## Computed mean nearest-neighbour distance and elastic constant C33 for crystals of space group R3 that contain oxygen

The table below lists the mean nearest-neighbour distance and elastic constant C33 of 12 crystals of space group R3 that contain oxygen, all calculated with PET-OMat-S in UPET 0.3.1.

| crystal | mean nearest-neighbour distance (Å) | C33 (GPa) |
|---|---|---|
| ScAlBi2O6 | 2.036 | 168 |
| FeNi2SbO6 | 2.005 | 232 |
| ScGaBi2O6 | 2.077 | 141 |
| CoNi2TeO6 | 1.990 | 227 |
| LaFeBi2O6 | 2.165 | 100 |
| Ti2MnSnO6 | 1.969 | 158 |
| LaAlBi2O6 | 2.090 | 112 |
| CrAg6SiO8 | 1.854 | 84 |
| FeNi2TeO6 | 1.998 | 232 |
| Li2HfWO6 | 1.972 | 257 |
| ScBBi2O6 | 1.825 | 61 |
| Ti2FeRuO6 | 1.952 | 195 |

At the top of the range for elastic constant C33 stood Li2HfWO6 with 257 GPa, and at the bottom stood ScBBi2O6 with 61 GPa. No clear relation between the elastic constant C33 and the mean nearest-neighbour distance was seen in this table.